Listed here are the mean nearest-neighbour distance, minimum direct gap and density of 18 crystals that contain oxygen, as obtained from optB88-vdW calculations run in SIESTA. Unlike the other columns, the mean atomic mass is taken from the formula, not from the calculations.

| crystal | structure | mean nearest-neighbour distance (Å) | minimum direct gap (eV) | density (g/cm³) | mean atomic mass (u) |
|---|---|---|---|---|---|
| CaCO3 | R-3c | 1.520 | 4.965 | 2.689 | 20.0 |
| TiSi2O6 | C222 | 1.658 | 4.249 | 2.326 | 22.2 |
| AlAgMo2O8 | P2/c | 1.872 | 1.820 | 5.402 | 37.9 |
| SrO2 | I4/mmm | 1.897 | 2.969 | 4.635 | 39.9 |
| CuAgO | P4_322 | 1.935 | 0.247 | 6.534 | 62.5 |
| LaScAl2O6 | P-3m1 | 1.954 | 3.899 | 4.545 | 33.4 |
| HfTiO4 | Pmmn | 1.990 | 2.236 | 7.558 | 48.4 |
| Li5TaO5 | C2/m | 1.993 | 3.808 | 4.467 | 26.9 |
| HfO2 | Pca2_1 | 2.068 | 4.483 | 10.329 | 70.2 |
| Sr2ZrTiO6 | P4/mcc | 2.128 | 2.576 | 5.172 | 41.0 |
| K2SrTa2O7 | I4/mmm | 2.152 | 2.505 | 6.086 | 53.3 |
| LaTaN2O | Fmmm | 2.161 | 0.787 | 9.049 | 72.8 |
| Ba2TiSnO6 | P4/mmm | 2.191 | 2.346 | 6.426 | 53.7 |
| ScSiO | R-3m | 2.211 | 0.985 | 3.315 | 29.7 |
| LuScBr2O2 | P4mm | 2.449 | 3.690 | 5.984 | 68.6 |
| PbO | zinc blende | 2.463 | 0.682 | 8.053 | 111.6 |
| YIO | P4/nmm | 2.628 | 3.644 | 5.355 | 77.3 |
| Ca5Se4O | I4/mmm | 2.700 | 1.947 | 3.693 | 53.2 |

The mean nearest-neighbour distance ranges from 1.520 Å for CaCO3 to 2.700 Å for Ca5Se4O. In most cases, the crystals with a higher mean atomic mass are also those with a larger mean nearest-neighbour distance. Compare CuAgO with ScSiO. The mean atomic mass of CuAgO is higher (62.5 u against 29.7 u), while its mean nearest-neighbour distance is smaller (1.935 Å against 2.211 Å), contrary to the tendency. We also find the tendency broken for LaTaN2O relative to Ca5Se4O. Even though the mean atomic mass of LaTaN2O is higher (72.8 u, against 53.2 u for Ca5Se4O), the computed mean nearest-neighbour distance of LaTaN2O, 2.161 Å, is smaller than the 2.700 Å obtained for Ca5Se4O. Two crystals of nearly equal mean atomic mass, K2SrTa2O7 at 53.3 u and Ca5Se4O at 53.2 u, have a clearly different mean nearest-neighbour distance, namely 2.152 Å and 2.700 Å.